Density of states near the Fermi level and work function of films with (100) faces that contain nitrogen

The table lists the density of states near the Fermi level and work function of 11 films with (100) faces that contain nitrogen, calculated with r2SCAN in VASP. These calculations were performed on structures that had already been relaxed at the PBE level.

| crystal | crystal structure | film | DOS within 0.2 eV of the Fermi level (states/eV per atom) | work function (eV) |
|---|---|---|---|---|
| HfNb3N4(100) | Imm2 | 6.0 Å | 0.485 | 3.9 |
| Ti4CN(100) | Cmmm | 10.6 Å | 0.833 | 3.6 |
| Nb2CN(100) | Imm2 | 9.0 Å | 0.578 | 4.0 |
| Ti2Mo2CN(100) | Imm2 | 6.3 Å | 0.941 | 3.8 |
| ZrHf5N6(100) | C2/m | 4.8 Å | 0.644 | 3.7 |
| ZrTiN(100) | Pmn2_1 | 6.4 Å | 0.929 | 3.0 |
| LaNiBN(100) | P4/nmm | 5.6 Å | 0.491 | 2.8 |
| VWN2(100) | Imm2 | 8.5 Å | 0.381 | 4.6 |
| Nb4CN2(100) | I4/mmm | 8.9 Å | 0.478 | 3.3 |
| TiMoN(100) | I-4m2 | 8.5 Å | 0.674 | 3.7 |
| Ti4NbN5(100) | I4/m | 13.5 Å | 0.430 | 2.9 |

Of all entries, VWN2(100) has the largest work function, at 4.6 eV, and LaNiBN(100) the smallest, at 2.8 eV. The work function and the density of states near the Fermi level appear to be unrelated for the crystals listed here.